We look at 11 crystals of space group R3m that contain sulfur in this table. The columns hold the band gap and effective electron mass. Every value was calculated with VASP using r2SCAN. All structures had already been relaxed with PBE. The calculations here used those structures.

<table>
<tr><th>crystal</th><th>band gap (eV)</th><th>electron mass (mₑ)</th></tr>
<tr><td>Ge3SnSe3S</td><td>0.467</td><td>0.43</td></tr>
<tr><td>MgZn4S5</td><td>2.696</td><td>0.21</td></tr>
<tr><td>Sn4PbTe4S</td><td>0.317</td><td>0.16</td></tr>
<tr><td>Zn4CdS5</td><td>2.006</td><td>0.19</td></tr>
<tr><td>CuSbSO</td><td>0.803</td><td>0.60</td></tr>
<tr><td>Zn2Cd3SeS4</td><td>1.064</td><td>0.15</td></tr>
<tr><td>Cd5SeS4</td><td>1.105</td><td>0.13</td></tr>
<tr><td>YTlSeS</td><td>1.676</td><td>1.12</td></tr>
<tr><td>Zn4SnS5</td><td>1.752</td><td>0.58</td></tr>
<tr><td>Ge3PbSe3S</td><td>0.568</td><td>0.29</td></tr>
<tr><td>Pb2SeS</td><td>0.896</td><td>0.48</td></tr>
</table>

Now compare band gap and effective electron mass. In this table there is no clear relation between them. In this set, YTlSeS has the largest effective electron mass: 1.12 mₑ. Cd5SeS4 lies at the other end, with 0.13 mₑ.